For this report, the formation energy, volume per atom and band gap of 12 crystals of space group R-3m that contain selenium were calculated with r2SCAN+rVV10 using VASP, and the results are collected in the following table. The mean atomic mass is included for comparison, and it is obtained from the chemical formula rather than from the calculations.

\begin{tabular}{lrrrr}
\hline
crystal & formation energy (eV/atom) & volume per atom (Å³) & mean atomic mass (u) & band gap (eV) \\
\hline
LiInSe2 & -0.99 & 21.355 & 70 & 1.244 \\
LiYSe2 & -1.98 & 22.848 & 63 & 1.900 \\
AlSiSe & -0.57 & 23.387 & 45 & 1.381 \\
Sc2Se3 & -1.92 & 24.250 & 65 & 1.510 \\
NaTlSe2 & -0.66 & 24.943 & 96 & 0.368 \\
Cd2TeSe & -0.50 & 25.204 & 108 & 0.000 \\
As2Te2Se & -0.05 & 26.719 & 97 & 0.584 \\
Sc2Te2Se & -1.56 & 27.604 & 85 & 0.459 \\
Bi2Se3 & -0.44 & 29.060 & 131 & 0.589 \\
GePb3Se4 & -0.38 & 30.013 & 126 & 0.000 \\
Sb2Te2Se & -0.20 & 31.037 & 116 & 0.154 \\
Bi2Te2Se & -0.34 & 33.094 & 150 & 0.503 \\
\hline
\end{tabular}

Crystals with a higher formation energy tend to have a higher mean atomic mass as well, although this is a general tendency and not a strict rule. Not all crystals fit this pattern, as the case of As2Te2Se and Bi2Se3 shows: the formation energy of As2Te2Se is higher (-0.05 eV/atom against -0.44 eV/atom), while its mean atomic mass is lower (97 u against 131 u).